# Computed values of density, formation energy and mean nearest-neighbour distance for crystals of space group P-3m1

The table below lists the density, formation energy and mean nearest-neighbour distance of 9 crystals of space group P-3m1, all of which were calculated with PBE+D4 in CP2K 2026.2.

| crystal | density (g/cm³) | formation energy (eV/atom) | mean nearest-neighbour distance (Å) |
|---|---|---|---|
| Cd4CuAg7 | 9.377 | 0.06 | 2.76 |
| Li2MgAg3 | 6.090 | -0.16 | 2.73 |
| LiMg2Ag3 | 6.020 | -0.16 | 2.81 |
| Bi3Te2Se | 8.198 | -0.24 | 3.05 |
| Bi3Te2S | 8.031 | -0.25 | 3.01 |
| Bi3Te2O | 8.828 | -0.33 | 2.87 |
| In2SeS | 5.065 | -0.56 | 2.60 |
| Ba6Bi2PN | 5.533 | -0.84 | 3.02 |
| Cs3Sb2Cl9 | 3.365 | -1.57 | 2.87 |

Of all the crystals in the table, Cd4CuAg7 has the highest formation energy at 0.06 eV/atom, while Cs3Sb2Cl9 has the lowest formation energy at -1.57 eV/atom. Crystals with a higher density tend to have a higher formation energy as well, although this is a general tendency and not a strict rule.

When Bi3Te2O and LiMg2Ag3 are compared, the tendency is reversed: Bi3Te2O has the higher density, 8.828 g/cm³ against 6.020 g/cm³, yet its formation energy is lower, -0.33 eV/atom against -0.16 eV/atom. Taking only the 3 crystals that contain silver, the mean formation energy is -0.09 eV/atom, while for the remaining crystals it is -0.63 eV/atom.